Computed ionisation energy and minimum direct gap of selected sheets that contain indium

This table collects calculated ionisation energy and minimum direct gap for 8 sheets that contain indium. The calculations were carried out in VASP 6.6.1 with r2SCAN+rVV10. The crystal structures had already been relaxed with PBE+D3(BJ) before these calculations were done.

| crystal | form | ionisation energy (eV) | minimum direct gap (eV) |
|---|---|---|---|
| InClO | 2 layers | 8.0 | 3.3 |
| InBrO | 2 layers | 7.6 | 2.8 |
| Ga2InSe2S | single layer | 6.2 | 2.5 |
| InS | turned 180°, S over S | 6.5 | 2.0 |
| GaInTe2 | single layer | 5.7 | 1.8 |
| InTe | parallel, Te over Te | 5.4 | 1.7 |
| In2TeSe | 2 layers | 5.4 | 1.2 |
| InAgI4 | single layer | 5.8 | 1.2 |

For the 3 crystals that contain tellurium, the average minimum direct gap comes to 1.6 eV, against 2.4 eV for the remaining crystals. There is a general tendency for the minimum direct gap to be larger where the ionisation energy is higher. One exception concerns InAgI4 and InTe. The ionisation energy is higher for InAgI4 (5.8 eV) than for InTe (5.4 eV), while the minimum direct gap of InAgI4, at 1.2 eV, is smaller than that of InTe, at 1.7 eV.